### Table: band gap, formation energy and effective electron mass for crystals of space group R3m that contain germanium

This page gives calculated band gap, formation energy and effective electron mass for 11 crystals of space group R3m that contain germanium. The calculations were done in VASP at the r2SCAN level. The mean atomic mass column is taken from the formula rather than from the calculations.

| crystal | band gap (eV) | mean atomic mass (u) | formation energy (eV/atom) | electron mass (mₑ) |
|---|---|---|---|---|
| Si7GeC8 | 1.7 | 22.83 | -0.269 | 0.5 |
| GeSnTeS | 0.6 | 87.75 | -0.202 | 0.2 |
| SiGeSn2O8 | 3.2 | 38.84 | -1.834 | 0.4 |
| CsKGe2I6 | 1.2 | 107.87 | -1.024 | 0.3 |
| Si9Ge | 0.7 | 32.54 | 0.005 | 0.3 |
| HfGeO3 | 4.0 | 59.82 | -2.737 | 0.6 |
| GeSnTeSe | 0.5 | 99.48 | -0.214 | 0.2 |
| Zr4NiPt3Ge4 | 1.0 | 108.28 | -1.051 | 1.3 |
| Ge3Sn2Te4Se | 0.5 | 104.47 | -0.145 | 0.3 |
| Si7Ge3 | 0.7 | 41.45 | 0.011 | 0.3 |
| YGe3H3O6 | 2.4 | 31.22 | -1.505 | 0.8 |

Averaged over the 3 crystals that contain oxygen, the band gap is 3.2 eV. For the rest it is 0.9 eV. On the whole, the band gap and the formation energy move in opposite directions: a larger band gap tends to come with a lower formation energy. The trend breaks for Si9Ge and GeSnTeSe. Si9Ge has a band gap of 0.7 eV and GeSnTeSe one of 0.5 eV, yet the formation energy is 0.005 eV/atom for Si9Ge and -0.214 eV/atom for GeSnTeSe, so higher for Si9Ge. We see this again for Si7GeC8 compared with Zr4NiPt3Ge4: the band gap is 1.7 eV for Si7GeC8 and 1.0 eV for Zr4NiPt3Ge4, so Si7GeC8 has the larger band gap, but the formation energy of Si7GeC8 is higher at -0.269 eV/atom versus -1.051 eV/atom.